The table lists the density of states near the Fermi level and Fermi velocity of 6 crystals that contain silver, calculated with r2SCAN+D3(BJ) in VASP. Structure relaxation was done earlier, with PBEsol. Unlike the other columns, the mean atomic mass needs no calculation and follows from the formula.

| crystal | structure | mean atomic mass (u) | DOS within 0.2 eV of the Fermi level (states/eV per atom) | mean Fermi velocity (×10⁵ m/s) |
|---|---|---|---|---|
| BaGaAg2 | R-3m | 105.70 | 0.51 | 6.0 |
| AgBi2 | I4/mmm | 175.28 | 0.50 | 9.6 |
| AgO | P4_2/mmc | 61.93 | 0.43 | 3.6 |
| In2Ag | I4/mmm | 112.50 | 0.34 | 12.9 |
| SrIn2Ag | P4/mmm | 106.28 | 0.34 | 7.5 |
| ZnAg | CsCl type | 86.62 | 0.23 | 14.8 |

Sorting by density of states near the Fermi level roughly reverses the order by Fermi velocity: a higher density of states near the Fermi level mostly goes with a lower Fermi velocity. BaGaAg2 goes against this tendency. Its density of states near the Fermi level is higher than that of AgO (0.51 states/eV per atom against 0.43 states/eV per atom), yet its Fermi velocity is higher (6.0 ×10⁵ m/s against 3.6 ×10⁵ m/s). Of all entries, BaGaAg2 reaches the highest density of states near the Fermi level with 0.51 states/eV per atom, while ZnAg stays at 0.23 states/eV per atom, the lowest value listed.